**Crystals of two elements: computed band gap and elastic constant C11**

The calculations covered 12 crystals of two elements. They were done in GPAW 26.7.0 with revPBE+D3(BJ). The table records the band gap and elastic constant C11 for each.

```
crystal	band gap (eV)	C11 (GPa)
ZnS (zinc blende)	2.3	103
ZnTe (zinc blende)	1.5	70
InAs (rock salt)	0.0	167
GaP (wurtzite)	1.5	161
AlP (wurtzite)	2.0	158
ZnSe (zinc blende)	1.5	87
ZnO (zinc blende)	0.7	155
AlH3 (Fd-3m)	3.4	71
InP (wurtzite)	0.9	111
GaH3 (Fd-3m)	0.5	64
BP (wurtzite)	0.9	432
LaHg (CsCl type)	0.0	64
```

In these crystals, the band gap did not follow the elastic constant C11 in any clear way. In ZnO 155 GPa, ZnS 103 GPa, ZnSe 87 GPa, ZnTe 70 GPa, one element moved down its group. The elastic constant C11 fell without a break.